Computed formation energy, mean nearest-neighbour distance and density across crystals that contain cobalt

Calculated formation energy, mean nearest-neighbour distance and density are given for 19 crystals that contain cobalt, using PET-OMat-S as implemented in UPET 0.3.1. Mean atomic masses follow directly from the chemical formulae and were not computed.

| crystal | structure | formation energy (eV/atom) | mean nearest-neighbour distance (Å) | mean atomic mass (u) | density (g/cm³) |
|---|---|---|---|---|---|
| TaCo4Ir2W | Amm2 | −0.291 | 2.58 | 123.12 | 15.74 |
| CoNiPd2Pt2 | P2_1/m | −0.064 | 2.60 | 120.10 | 14.20 |
| Co2W | P-3m1 | 0.284 | 2.53 | 100.57 | 12.94 |
| CoNiCuPt | P4mm | 0.015 | 2.54 | 94.06 | 12.61 |
| In6CoCu2Au3 | P2/m | −0.053 | 2.73 | 122.15 | 9.60 |
| CoNi2Cu2Rh | Pmm2 | 0.086 | 2.49 | 67.72 | 9.55 |
| CoNi6Pd | R-3m | 0.113 | 2.40 | 64.69 | 9.34 |
| Co9Cu | Amm2 | 0.041 | 2.47 | 59.39 | 9.04 |
| FeCo2Ni | R-3m | 0.033 | 2.49 | 58.10 | 8.75 |
| Nb2CoCu | Pm | 0.024 | 2.62 | 77.07 | 8.73 |
| MnCrCoRh | P4/mmm | 0.026 | 2.54 | 67.19 | 8.68 |
| Fe15Co | Pm-3m | −0.009 | 2.46 | 56.04 | 8.13 |
| AlCoAg2 | R-3m | 0.219 | 2.77 | 75.41 | 8.02 |
| LiCo4Bi2P | P4/mmm | −0.062 | 2.39 | 86.45 | 7.28 |
| LaCoPdSi2 | I-4m2 | −0.780 | 2.58 | 72.09 | 6.90 |
| Li2CdCo6Si3 | Cmmm | −0.238 | 2.41 | 47.01 | 6.66 |
| Ta3Nb3Co2S12 | P321 | −1.004 | 2.39 | 66.21 | 6.47 |
| Sc2CoSiN4 | P-6m2 | −0.789 | 1.93 | 29.12 | 4.19 |
| Sc2CoSiP4 | P-6m2 | −0.261 | 2.37 | 37.60 | 3.07 |

With 2.77 Å, the mean nearest-neighbour distance of AlCoAg2 is the largest in the set. At the other end, Sc2CoSiN4 has 1.93 Å. A higher mean atomic mass mostly goes with a larger mean nearest-neighbour distance, though not in every case. An exception is LiCo4Bi2P, whose mean atomic mass of 86.45 u exceeds that of FeCo2Ni (58.10 u), yet whose mean nearest-neighbour distance (2.39 Å) is smaller than that of FeCo2Ni (2.49 Å).